# Results for crystals of three elements: band gaps

Values of band gaps were calculated for 10 crystals of three elements using PW91 in FLEUR MaX-R8.1 and are tabulated here. Geometries come from a prior relaxation with PBE. Mean atomic masses are taken from the chemical formulas, not from the calculations.

| crystal | mean atomic mass (u) | band gap (eV) |
|---|---|---|
| PtIrSi2 (Pmc2_1) | 110.87 | 0.000 |
| ZrTa3C4 (Pm-3m) | 85.26 | 0.000 |
| Al3Cu3Pt2 (P-6m2) | 82.72 | 0.000 |
| TaCrN2 (Pmm2) | 65.24 | 0.000 |
| Mg3ZnSe4 (P-43m) | 56.77 | 2.059 |
| GeSn3O8 (Immm) | 46.40 | 0.623 |
| Al2CoCu (P4/mmm) | 44.11 | 0.000 |
| ScNbO4 (P-4m2) | 33.64 | 1.909 |
| YAlO3 (P3m1) | 32.78 | 2.655 |
| CaMgF4 (P4/mmm) | 23.40 | 6.213 |

There is an inverse tendency: where the mean atomic mass is higher, the band gap is usually smaller. The tendency does not hold for Mg3ZnSe4 and Al2CoCu. Although Mg3ZnSe4 has a higher mean atomic mass (56.77 u against 44.11 u), its band gap is larger (2.059 eV against 0.000 eV).